**Maximum atomic spin moment and gap between filled and empty levels for a set of cadmium-doped crystals**

The table lists the maximum atomic spin moment and gap between filled and empty levels of 8 cadmium-doped crystals, calculated with HSE06 in VASP 6.6.1. Prior to these calculations, all structures were relaxed with PBE.

| crystal | crystal structure | defect | max. spin moment of an atom (μB) | gap between filled and empty levels (eV) |
|---|---|---|---|---|
| CsTlBrCl | P4mm | Cd-doped, cell of 32 atoms | 0.35 | 1.1 |
| GaInSe2 | – | Cd-doped, sheet, cell of 36 atoms | 0.14 | 0.5 |
| TlPt2S3 | P-3m1 | Cd-doped, cell of 36 atoms | 0.16 | 0.4 |
| LaFe2BiO6 | R3 | Cd-doped, cell of 30 atoms | 4.16 | 0.1 |
| Ga2InN3 | P-3m1 | Cd-doped, cell of 24 atoms | 0.10 | 0.0 |
| AlAs | zinc blende | Cd-doped, cell of 54 atoms | 0.07 | 0.0 |
| YAlO3 | R-3c | Cd-doped, cell of 40 atoms | 0.11 | 0.0 |
| GaIn2Sb3 | I-4m2 | Cd-doped, cell of 30 atoms | 0.12 | 0.0 |

Gap between filled and empty levels and maximum atomic spin moment are positively correlated in this set: crystals whose gap between filled and empty levels is larger mostly have a larger maximum atomic spin moment. Cd-doped GaInSe2 and Cd-doped LaFe2BiO6 run counter to this tendency. With 0.5 eV, Cd-doped GaInSe2 has a larger gap between filled and empty levels than Cd-doped LaFe2BiO6 with 0.1 eV, but a smaller maximum atomic spin moment: 0.14 μB compared with 4.16 μB.